Collected here are the elastic constant C11, Poisson's ratio and transverse speed of sound of 14 crystals that contain antimony, as obtained from PBEsol calculations in the unnamed code.

```
crystal       structure  C11 (GPa)  Poisson's ratio  transverse speed of sound (km/s)
Cu3SbTe4          I-42m         75            0.355                             1.715
GaHgSbTe            R3m         74            0.302                             1.744
In3Sb2P            P3m1         80            0.301                             2.015
GdSb          rock salt        158            0.260                             2.114
AlGa2In2Sb5       I-4m2         86            0.274                             2.175
Ga7InSb8          F-43m         76            0.270                             2.199
GaIn3Sb2P2          R3m         95            0.289                             2.258
Al4GaSb5            R3m         98            0.267                             2.560
GaBSb2             P3m1        115            0.263                             2.568
Al2GaB3Sb6         P3m1        108            0.273                             2.607
Al2Ga4Sb3As3       P3m1        111            0.261                             2.611
PtSbAs            P2_13        275            0.266                             2.647
Zr2AlSb3          P-4m2        177            0.220                             3.104
Li7SbO6              R3        159            0.244                             4.090
```

On the whole, a higher Poisson's ratio goes with a lower elastic constant C11 in this table. For GaIn3Sb2P2 and Ga7InSb8 the tendency does not hold. With 0.289, the Poisson's ratio of GaIn3Sb2P2 is higher than the 0.270 of Ga7InSb8, yet its elastic constant C11, 95 GPa, is higher than 76 GPa. Another counterexample is provided by PtSbAs and GdSb. With 0.266, PtSbAs has a higher Poisson's ratio than GdSb, which has 0.260, but the elastic constant C11 of PtSbAs, 275 GPa, is higher than that of GdSb, 158 GPa. Cu3SbTe4 has the highest Poisson's ratio in the table, 0.355, and Zr2AlSb3 the lowest Poisson's ratio, 0.220. GaBSb2 and PtSbAs have nearly the same Poisson's ratio, 0.263 and 0.266, but clearly different elastic constant C11, 115 GPa and 275 GPa.